**Calculated Poisson's ratio, Debye temperature, band gap and longitudinal speed of sound for crystals of space group I2_12_12_1**

This table covers 16 crystals of space group I2_12_12_1. Its columns hold the Poisson's ratio, Debye temperature, band gap and longitudinal speed of sound, which we obtain from PBEsol calculations in VASP 6.6.1.

```
crystal   Poisson's ratio  elastic Debye temperature (K)  band gap (eV)  longitudinal speed of sound (km/s)
SbNO                 0.30                          184.7           1.00                                2.82
InAgTeSe             0.37                          166.3           0.00                                3.36
AlAgTeSe             0.35                          202.5           0.96                                3.82
CdAsP                0.29                          248.3           0.48                                3.93
Na2MgSeS             0.31                          248.7           2.42                                4.19
AsNO                 0.23                          342.1           2.06                                4.35
MgSiSbAs             0.31                          267.3           0.54                                4.59
ZnSiSbAs             0.26                          309.2           0.29                                4.76
AlGaSbAs             0.26                          303.5           0.65                                4.76
SiSn                 0.25                          314.4           0.19                                4.93
ZnSiSbP              0.26                          345.9           0.37                                5.22
MgSiAsP              0.31                          372.5           1.08                                6.00
CuBSeS               0.28                          449.7           1.51                                6.09
SiGe                 0.22                          450.4           0.33                                6.31
PNO                  0.10                          622.3           5.10                                6.69
SiC                  0.25                          921.0           0.00                               10.64
```

In the series PNO 5.10 eV, AsNO 2.06 eV, SbNO 1.00 eV, one element moves down a group, and the band gap falls at each step. Knowing the band gap of a crystal in this table tells us little about its Debye temperature. The 3 crystals that contain nitrogen have a mean band gap of 2.72 eV, while the others average 0.68 eV.